This report covers 12 crystals with the Heusler structure. Their density, density of states near the Fermi level, bulk modulus and lattice parameter a were obtained from PBE calculations carried out with SIESTA. With PBE, calculated volumes usually come out a little larger than measured, so the densities are a little too low.

| crystal | density (g/cm³) | DOS within 0.2 eV of the Fermi level (states/eV per atom) | bulk modulus (GPa) | a (Å) |
|---|---|---|---|---|
| TaAlRu2 | 11.5 | 0.0 | 245 | 6.192 |
| TaAgRu2 | 13.0 | 1.4 | 232 | 6.314 |
| LiAl2Rh | 4.9 | 0.4 | 118 | 6.058 |
| Ni2AuSn | 11.9 | 0.6 | 148 | 6.232 |
| LiMg2Pt | 6.2 | 0.4 | 72 | 6.442 |
| Al2RhOs | 10.5 | 0.3 | 220 | 6.031 |
| Li2LaSn | 5.1 | 0.4 | 44 | 7.062 |
| Li2LaAl | 3.5 | 0.3 | 40 | 7.013 |
| Li2LuMg | 4.1 | 1.1 | 36 | 7.026 |
| ScZn2Au | 9.5 | 0.3 | 111 | 6.391 |
| LuMgHg2 | 11.8 | 0.3 | 96 | 6.966 |
| ZrCu2Hg | 10.8 | 0.3 | 136 | 6.370 |

TaAlRu2 has the highest bulk modulus in the table, at 245 GPa, and Li2LuMg has the lowest bulk modulus, at 36 GPa. If you compare two crystals from the table, the one with the higher bulk modulus usually has the smaller lattice parameter a. An example that breaks the trend is TaAgRu2, which has a higher bulk modulus than LiAl2Rh (232 GPa and 118 GPa) but a lattice parameter a that is larger (6.314 Å and 6.058 Å). The mean bulk modulus is 62 GPa among the 5 crystals that contain lithium and 170 GPa among the rest.